## Crystals that contain silver and their net spin moments per atom

Here you find calculated net spin moments per atom for 12 crystals that contain silver. The method is LDA, and the program is GPAW. We did not relax the structures with the same method. The relaxation was done before, with PBEsol. Note the difference: the mean atomic mass is not computed. It is fixed by the formula.

| crystal | net moment per atom (μB) | mean atomic mass (u) |
|---|---|---|
| Co2AgPd (P2/m) | 0.9 | 83.04 |
| Co3Ag (P-6m2) | 1.2 | 71.17 |
| MnAg2Sn (Heusler) | 1.0 | 97.35 |
| Co4Ag5Sn3 (P3m1) | 0.3 | 94.27 |
| Co6NiAg (P-6m2) | 1.3 | 65.02 |
| NiAg (P4/mmm) | 0.1 | 83.28 |
| CeGa2Ag2 (I4/mmm) | 0.1 | 99.06 |
| CoAg (WC type) | 0.8 | 83.40 |
| Mn3Cu5Ag2 (P4/mmm) | 1.1 | 69.83 |
| CrAgTeSe (R3m) | 0.8 | 91.61 |
| Co2Ag5Pd2Sn3 (P3m1) | 0.2 | 102.18 |
| NiAgRh6 (P-6m2) | 0.4 | 98.00 |

- Compare the mean atomic mass and net spin moment per atom columns. Mostly, where the mean atomic mass is higher, the net spin moment per atom is smaller.
- Take MnAg2Sn and NiAg. The mean atomic mass of MnAg2Sn is higher (97.35 u vs. 83.28 u), but its net spin moment per atom is larger (1.0 μB vs. 0.1 μB). This goes against the trend.
- Similar mean atomic mass does not mean similar net spin moment per atom. MnAg2Sn has 97.35 u and NiAgRh6 has 98.00 u. But the net spin moment per atom is 1.0 μB for MnAg2Sn and 0.4 μB for NiAgRh6.